Mean nearest-neighbour distance and surface energy of films with (100) faces that contain tellurium

The table lists mean nearest-neighbour distance and surface energy for 9 films with (100) faces that contain tellurium, calculated with SevenNet-0 in SevenNet.

| crystal | crystal structure | film | mean nearest-neighbour distance (Å) | surface energy (J/m²) |
|---|---|---|---|---|
| HfWTe8(100) | P422 | 13.2 Å | 2.854 | −0.015 |
| Hg5TeSe4(100) | I-4m2 | 8.8 Å | 2.634 | 0.063 |
| Cd2TeSe(100) | Pmn2_1 | 4.5 Å | 2.649 | 0.150 |
| ZnCd2Te3(100) | Imm2 | 8.9 Å | 2.702 | 0.164 |
| Sn4PbTe4Se(100) | I4/mmm | 8.8 Å | 2.966 | 0.175 |
| Cu2GeTe3(100) | Imm2 | 8.5 Å | 2.566 | 0.244 |
| Sc2TeSe2(100) | I-4m2 | 4.1 Å | 2.617 | 0.365 |
| Mg4HgTe5(100) | I-4 | 15.3 Å | 2.770 | 0.453 |
| LaSbTe(100) | P4/nmm | 10.9 Å | 3.139 | 0.625 |

LaSbTe(100) has the highest surface energy in the table (0.625 J/m²), HfWTe8(100) the lowest (−0.015 J/m²). For these crystals, mean nearest-neighbour distance and surface energy are not related in any evident way.